## Calculated density of states near the Fermi level, change in volume per atom, substitution energy and distance to the site's neighbours for point defects in crystals that contain carbon

Listed below are the density of states near the Fermi level, change in volume per atom, substitution energy and distance to the site's neighbours of 7 point defects in crystals that contain carbon. The values were calculated with the unnamed plane-wave code at the r2SCAN level.

```
crystal  crystal structure                      defect  DOS within 0.4 eV of the Fermi level (states/eV per atom)  change in volume (%)  substitution energy (eV)  mean distance to neighbours (Å)
LaBC                  I4mm  Ca-doped, cell of 24 atoms                                                      0.377                  −1.4                      1.63                           2.9219
Ge3C                   R3m  Sb-doped, cell of 48 atoms                                                      0.122                   1.3                      0.77                           2.4613
Mo6C5                 C2/m   P-doped, cell of 33 atoms                                                      0.564                   3.7                      0.79                           2.3873
ZrTa4C5               C2/m  Mo-doped, cell of 30 atoms                                                      0.266                  −0.3                      1.56                           2.2715
ZrHfC               Pmn2_1  Ti-doped, cell of 24 atoms                                                      0.585                  −1.1                      0.19                           2.1837
TiC              rock salt  Ta-doped, cell of 32 atoms                                                      0.149                   0.7                     −0.04                           2.1800
Si3GeC2              I-4m2   N-doped, cell of 30 atoms                                                      0.163                  −1.3                      0.20                           1.9447
```

A larger distance to the site's neighbours is generally accompanied by a higher substitution energy, although the trend is not strict. This tendency is not followed by Sb-doped Ge3C and Mo-doped ZrTa4C5. Although the distance to the site's neighbours of Sb-doped Ge3C is larger (2.4613 Å against 2.2715 Å), its substitution energy of 0.77 eV is lower than the 1.56 eV of Mo-doped ZrTa4C5. The upper end of the substitution energy range is occupied by Ca-doped LaBC (1.63 eV) and the lower end by Ta-doped TiC (−0.04 eV). The defect energies are calculated for neutral defects, with atoms exchanged with the pure elements.